For 10 point defects in crystals that contain oxygen, the table lists distance to the site's neighbours and change in volume per atom as calculated at the PBEsol level in VASP.

```
crystal     crystal structure                                         defect  mean distance to neighbours (Å)  change in volume (%)
TiSiO4                     P2                     Sb-doped, cell of 36 atoms                            1.985                -7.825
Sr2NiWO6                 I4/m                      V-doped, cell of 40 atoms                            1.890                -2.320
AgO                  P4_2/mmc  5% B, −0.8% biaxial strain in the (001) plane                            2.085                 0.081
Y2TaNbO8                   C2                     Ca-doped, cell of 24 atoms                            2.405                 0.832
ScIn3O6                    R3                                       16.7% Cd                            2.278                 1.076
SiGeO4                   Cmmm                      B-doped, cell of 24 atoms                            1.973                 1.671
HfSiO4               I4_1/amd                      Y-doped, cell of 36 atoms                            2.279                 2.182
MgZnGeSnO6                 R3                     Cd-doped, cell of 40 atoms                            2.261                 2.392
SmO                 rock salt                                         25% La                            2.493                 2.607
SiO2                    I-42d                      H-doped, cell of 24 atoms                            1.767                 6.014
```

The distance to the site's neighbours ranges from 1.767 Å for H-doped SiO2 to 2.493 Å for SmO with 25% La. The change in volume per atom and the distance to the site's neighbours do not follow each other in any clear way here. Averaged over the 4 crystals that contain silicon, the distance to the site's neighbours is 2.001 Å. For the rest it is 2.235 Å.